Outward shift of the neighbours, maximum shift of a host atom and gap between filled and empty levels in point defects in crystals that contain carbon, computed values

The table lists 9 point defects in crystals that contain carbon. For each one it gives the outward shift of the neighbours, maximum shift of a host atom and gap between filled and empty levels. All values were calculated with PBE in VASP 6.6.1.

| crystal | crystal structure | defect | mean outward shift of neighbours (Å) | max. shift of a host atom (Å) | gap between filled and empty levels (eV) |
|---|---|---|---|---|---|
| TiSi5C6 | P3m1 | Si vacancy (site 1 of 5), cell of 47 atoms | 0.3 | 0.360 | 0.659 |
| SiC | R3m | Si vacancy (site 4 of 5), cell of 39 atoms | 0.3 | 0.315 | 0.444 |
| Si7SnC8 | Pm | Si vacancy (site 4 of 7), cell of 31 atoms | 0.3 | 0.373 | 0.361 |
| SiC4 | R3m | C vacancy (site 1 of 8), cell of 39 atoms | 0.2 | 0.243 | 0.000 |
| HfSiC2 | P3m1 | Hf vacancy (site 3 of 3), cell of 35 atoms | 0.1 | 0.128 | 0.000 |
| In2TeC | R3m | C vacancy, cell of 27 atoms | 0.1 | 0.889 | 0.000 |
| GeSiC2 | R3m | C vacancy (next to 3 Ge and 1 Si), cell of 27 atoms | −0.1 | 0.108 | 0.000 |
| Li2CO3 | C2/c | O vacancy (3-fold site), cell of 35 atoms | −0.2 | 0.241 | 3.392 |
| Zn3CS | R32 | S vacancy, cell of 29 atoms | −0.3 | 0.328 | 1.000 |

Knowing the gap between filled and empty levels of a crystal in this table does not help you guess its outward shift of the neighbours. 6 crystals in the table contain silicon. Their mean gap between filled and empty levels is 0.244 eV. For the others, the mean is 1.464 eV.